Here we look at 16 crystals of three elements. For each one, the table gives the effective hole mass, longitudinal speed of sound, Debye temperature and effective electron mass, calculated with PBEsol using the unnamed code.

\begin{tabular}{lrrrr}
\hline
crystal & hole mass (mₑ) & longitudinal speed of sound (km/s) & elastic Debye temperature (K) & electron mass (mₑ) \\
\hline
TeSO6 (R-3) & 2.3 & 7.6 & 769.90 & 0.513 \\
Ge2N2O (Cmc2\_1) & 1.6 & 5.9 & 496.85 & 0.320 \\
LaSbO3 (R3m) & 1.3 & 3.7 & 205.71 & 0.792 \\
Zn2SiO4 (Pbam) & 1.2 & 7.0 & 560.92 & 0.280 \\
Li3Ag5O4 (C2/m) & 0.8 & 3.4 & 191.87 & 0.905 \\
HfNiSi (half-Heusler) & 0.7 & 5.6 & 418.19 & 0.614 \\
ZrHf2N4 (R3m) & 0.6 & 6.2 & 446.47 & 0.240 \\
HfCdN2 (I4\_1/amd) & 0.6 & 5.4 & 418.97 & 0.207 \\
YAlN2 (C2/m) & 0.5 & 7.4 & 631.26 & 0.382 \\
GaB5P6 (P31m) & 0.3 & 9.8 & 868.68 & 0.299 \\
BeCd2Se3 (P3m1) & 0.3 & 3.9 & 215.68 & 0.102 \\
Al4As3P (Amm2) & 0.3 & 6.2 & 409.75 & 0.299 \\
MgHg2S3 (Imm2) & 0.2 & 3.7 & 192.05 & 0.085 \\
CsSnF3 (cubic perovskite) & 0.2 & 3.8 & 229.13 & 0.330 \\
MgHgTe2 (I-42d) & 0.2 & 3.1 & 151.08 & 0.080 \\
Zn3Te2Se (Imm2) & 0.2 & 4.0 & 238.46 & 0.085 \\
\hline
\end{tabular}

Crystals with a higher Debye temperature mostly have a higher longitudinal speed of sound as well. The trend is not followed by HfCdN2 and Al4As3P. The Debye temperature of HfCdN2 is higher (418.97 K, against 409.75 K for Al4As3P), while the longitudinal speed of sound of HfCdN2, at 5.4 km/s, is lower than the 6.2 km/s of Al4As3P. The highest Debye temperature belongs to GaB5P6 (868.68 K), and the lowest to MgHgTe2 (151.08 K).